We calculated the volume per atom and band gap on the k-point mesh for 7 crystals of space group P2_1/c that contain fluorine with PBE+U in VASP 6.6.1, and the results are listed below. Zero stands for any gap under 0.1 eV.

\begin{tabular}{lrr}
\hline
crystal & volume per atom (Å³) & gap on the k-point mesh (eV) \\
\hline
NiTeO3F & 12.19 & 0.0 \\
CoSeO3F & 12.99 & 1.3 \\
FeSO3F & 12.89 & 2.1 \\
FeTeO3F & 13.87 & 2.6 \\
FeSeO3F & 13.46 & 2.7 \\
VTlOF4 & 17.73 & 3.0 \\
Na2CoF4 & 15.48 & 3.4 \\
\hline
\end{tabular}

Of all the crystals in the table, VTlOF4 has the largest volume per atom, 17.73 Å³, and NiTeO3F has the smallest, 12.19 Å³. As a general tendency, the volume per atom is larger where the band gap on the k-point mesh is larger.

Here is one case that does not fit: the band gap on the k-point mesh is 2.1 eV for FeSO3F and 1.3 eV for CoSeO3F, while the volume per atom is 12.89 Å³ for FeSO3F and 12.99 Å³ for CoSeO3F, so FeSO3F has the smaller volume per atom of the two. In the series FeSO3F 12.89 Å³, FeSeO3F 13.46 Å³, FeTeO3F 13.87 Å³, one element moves down its group step by step, and the volume per atom increases with each step.